**The distance to the site's neighbours and change in volume per atom of point defects in crystals that contain lanthanum from calculations**

For 8 point defects in crystals that contain lanthanum, we compute the distance to the site's neighbours and change in volume per atom with SCAN, using VASP, and collect the results in the table below.

| crystal | crystal structure | defect | mean distance to neighbours (Å) | change in volume (%) |
|---|---|---|---|---|
| LaFe4P12 | Im-3 | 25% Ru | 2.342 | 2.7 |
| LaCo2P2 | I4/mmm | 25% Cl | 2.486 | 2.5 |
| LaAsTe | Pnma | 25% Se | 2.539 | 1.6 |
| KLaTi2O6 | P4/mmm | 4.17% N | 1.963 | 0.6 |
| LaRu2P2 | I4/mmm | Cu-doped, cell of 25 atoms | 2.381 | 0.2 |
| LaPt5 | P6/mmm | 10% Cu | 2.601 | -1.6 |
| LaRh2B2C | I4/mmm | Lu-doped, cell of 30 atoms | 2.594 | -1.6 |
| LaYAl4 | F-43m | Zr-doped, cell of 24 atoms | 3.261 | -3.1 |

At 3.261 Å, the distance to the site's neighbours of Zr-doped LaYAl4 is the largest distance to the site's neighbours in the table. The smallest distance to the site's neighbours belongs to KLaTi2O6 with 4.17% N, with 1.963 Å. The change in volume per atom and the distance to the site's neighbours mostly move in opposite directions: a larger change in volume per atom usually comes with a smaller distance to the site's neighbours. Compared with KLaTi2O6 with 4.17% N, LaCo2P2 with 25% Cl goes against the trend. It has a larger change in volume per atom, 2.5 % instead of 0.6 %, and still its distance to the site's neighbours of 2.486 Å is larger than the 1.963 Å of KLaTi2O6 with 4.17% N.